Using PBE+D3(BJ) as implemented in VASP 6.6.1, the outward shift of the neighbours and density of states near the Fermi level were computed for 8 point defects in crystals that contain tungsten. The table summarizes these values.

| crystal | crystal structure | defect | mean outward shift of neighbours (Å) | DOS within 0.4 eV of the Fermi level (states/eV per atom) |
|---|---|---|---|---|
| TaWSe4 | P-6m2 | W vacancy, cell of 23 atoms | −0.013 | 0.669 |
| TaW3S8 | Pmm2 | W vacancy (site 2 of 3), cell of 23 atoms | 0.022 | 0.543 |
| TaWSe3S | P3m1 | Ta-on-W antisite, cell of 24 atoms | 0.025 | 0.473 |
| NbWMo2S8 | P3m1 | Mo vacancy (site 2 of 2), cell of 35 atoms | 0.054 | 0.426 |
| NbW2MoS8 | Pmm2 | S vacancy (next to 1 Mo and 2 W), cell of 23 atoms | −0.030 | 0.283 |
| TaWS4 | P-3m1 | S-on-Ta antisite, cell of 36 atoms | 0.060 | 0.281 |
| Ta2WMoS8 | Pmm2 | Mo-on-Ta antisite (site 1 of 2), cell of 24 atoms | −0.029 | 0.280 |
| TaW3Se8 | Pmm2 | W vacancy (site 3 of 3), cell of 23 atoms | 0.020 | 0.278 |

In this table, the outward shift of the neighbours and the density of states near the Fermi level show no clear relation to each other. The values of density of states near the Fermi level span the interval between the W vacancy in TaW3Se8, at 0.278 states/eV per atom, and the W vacancy in TaWSe4, at 0.669 states/eV per atom.